This table covers 6 crystals of space group R3m that contain phosphorus. Their volume per atom, maximum atomic spin moment and formation energy come from PBE calculations run in VASP 6.6.1. Slightly large volumes are usual with PBE, and the densities are correspondingly slightly too low.

```
crystal     volume per atom (Å³)  max. spin moment of an atom (μB)  formation energy (eV/atom)
Mn4SnP10                    18.3                               3.2                        0.02
Co2PBr                      17.9                               1.7                        0.01
MgNi3CuP10                  17.3                               0.0                       -0.13
Ni4PbP10                    17.1                               0.0                       -0.14
Ni3CuSnP10                  16.9                               0.0                       -0.16
Mn2BiPO6                    13.3                               3.8                       -1.47
```

Of all entries, Mn4SnP10 reaches the largest volume per atom (18.3 Å³) and Mn2BiPO6 the smallest (13.3 Å³). The order by formation energy and the order by volume per atom are identical, without exception.